Calculated minimum optical phonon frequency, elastic constant C33 and maximum zone-centre phonon frequency without LO shift of crystals of three elements

For 11 crystals of three elements, the minimum optical phonon frequency, elastic constant C33 and maximum zone-centre phonon frequency without LO shift were calculated with PET-OMAD-S, using UPET, and are collected in the table that follows.

```
crystal   structure  min. optical phonon at Γ (cm⁻¹)  C33 (GPa)  max. phonon at Γ, no LO shift (cm⁻¹)
AlGa2Bi3      P-3m1                               22      82.57                                166.03
YCuAs2       P4/nmm                               48     140.01                                217.03
TiCdSb2         R3m                               49      67.48                                232.85
Ge6SeS5       P-3m1                              -87      95.45                                242.38
CuInS2        I-42d                               65      89.80                                313.38
Al2CdTe4      P-42m                               45      40.93                                346.04
Ge3Pb5C2      I-4m2                               17      68.94                                425.11
NbAlC2        P-6m2                              202     494.11                                578.17
TaNb4C5        R-3m                               83     411.63                                667.69
Nb6C5N        P-31m                              168     583.22                                719.94
MoSi4C5        P3m1                               89     481.62                                858.70
```

Among these crystals, Nb6C5N has the highest elastic constant C33 and Al2CdTe4 the lowest. A general tendency may be observed here: the higher the minimum optical phonon frequency, the higher, as a rule, the elastic constant C33. Consider, as a counterexample, TiCdSb2 and Ge6SeS5. The minimum optical phonon frequency is 49 cm⁻¹ for TiCdSb2 and -87 cm⁻¹ for Ge6SeS5, whereas the elastic constant C33 is 67.48 GPa and 95.45 GPa, so the elastic constant C33 of TiCdSb2 is lower despite its higher minimum optical phonon frequency. For the 3 crystals that contain niobium, the mean elastic constant C33 amounts to 496.32 GPa, compared with 133.35 GPa for the remainder of the table. A negative value in the table of phonon frequencies stands for an imaginary frequency. Such a value tells us that the structure is unstable in this form.